## Worked example: density and volume per atom of crystals of space group I4/mmm

We look at 15 crystals of space group I4/mmm. The table gives their density and volume per atom. The values were calculated in the unnamed code with PBE.

| crystal | density (g/cm³) | volume per atom (Å³) |
|---|---|---|
| Rb2AgS2 | 3.32 | 34.3 |
| InTe2 | 6.30 | 32.5 |
| CsAs2 | 5.38 | 29.1 |
| Sn2Bi | 8.49 | 29.1 |
| SrCl2 | 3.02 | 29.1 |
| SnSb3 | 7.14 | 28.1 |
| In4Ru | 7.11 | 26.2 |
| Ga3Se | 5.71 | 21.0 |
| SiS3 | 2.66 | 19.4 |
| CsH3 | 3.06 | 18.4 |
| W3Bi | 17.59 | 18.0 |
| MgCd2SO2 | 5.25 | 16.5 |
| ScRe3 | 15.63 | 16.0 |
| VSi2 | 4.62 | 12.8 |
| Be3Mo2 | 5.90 | 12.3 |

Compare the volume per atom with the density. No clear pattern appears. The density follows from two numbers: the mean atomic mass and the volume per atom. Take mass (u) over volume (Å³) and multiply by 1.6605 to obtain g/cm³.

The volumes here come from PBE. They are usually slightly larger than measured, so the densities are slightly low.